## Sheets that contain selenium: band gap and interlayer binding energy

Here is a table of 13 sheets that contain selenium with their band gap and interlayer binding energy, all calculated with PBE+D3(BJ) in GPAW.

| crystal | form | band gap (eV) | binding energy of the two layers (J/m²) |
|---|---|---|---|
| HfTeSe | turned 180°, Te over Hf | 0.0 | 0.39 |
| GaSbTeSe2 | turned 180°, Se over Se | 0.0 | 0.44 |
| ScSbTe2Se | parallel, Te over Te | 0.0 | 0.28 |
| TiSeS | turned 180°, S over Ti | 0.0 | 0.48 |
| ZrTeSe | parallel, Se over Te | 0.0 | 0.30 |
| TaSe2 | parallel, Se over Se | 0.0 | 0.38 |
| PtSe2 | parallel, Se over a deeper Se | 0.2 | 0.56 |
| Sb2Se3 | parallel, Se over a deeper Se | 0.3 | 0.41 |
| PtSeS | turned 180°, Se over Pt | 0.6 | 0.49 |
| Ga2TeSe | parallel, Se over Te | 0.9 | 0.19 |
| WSeS | turned 180°, Se over a hollow | 1.1 | 0.50 |
| GaInSeS | parallel, Se over Ga | 1.2 | 0.29 |
| MoSe2 | turned 180°, Se over Se | 1.4 | 0.36 |

The interlayer binding energy does not say much about the band gap here. The two do not follow any clear pattern.